### Films that contain magnesium: electron affinity and band gap

What follows are calculated electron affinity and band gap for 12 films that contain magnesium. I did the calculations in GPAW at the HSE06@PBE level. Before these calculations I had relaxed the crystal structures with r2SCAN.

| crystal | crystal structure | film | electron affinity (eV) | band gap (eV) |
|---|---|---|---|---|
| MgHf2O5(010) | Cmcm | 10.3 Å | 3.2 | 5.133 |
| MgSiN2(010) | Pna2_1 | 16.2 Å | 2.0 | 4.369 |
| MgHfIn2O6(11-20) | P-3m1 | 3.5 Å | 3.7 | 3.589 |
| Mg4Zn3O7(100) | C2/m | 9.5 Å | 2.4 | 3.333 |
| MgCdSeS(11-20) | P3m1 | 8.3 Å | 3.7 | 3.217 |
| MgC2(001) | I4/mmm | 16.9 Å | 4.4 | 3.211 |
| MgZn2Se3(010) | Imm2 | 12.2 Å | 3.8 | 2.945 |
| MgPbS2(010) | Pmmn | 11.4 Å | 2.8 | 2.174 |
| MgHgTeSe(11-20) | R3m | 8.9 Å | 3.8 | 2.152 |
| MgHgTe2(11-20) | R3m | 6.9 Å | 3.7 | 1.980 |
| Mg2Cd2HgTeSe4(100) | C2 | 9.7 Å | 4.5 | 1.869 |
| MgGeP2(110) | I-42d | 6.1 Å | 4.5 | 1.270 |

I see a general trend: a larger band gap usually comes with a smaller electron affinity. One case that goes against this is MgC2(001) and MgHgTe2(11-20): MgC2(001) has the larger band gap of the two (3.211 eV against 1.980 eV), yet its electron affinity of 4.4 eV is larger than the 3.7 eV of MgHgTe2(11-20).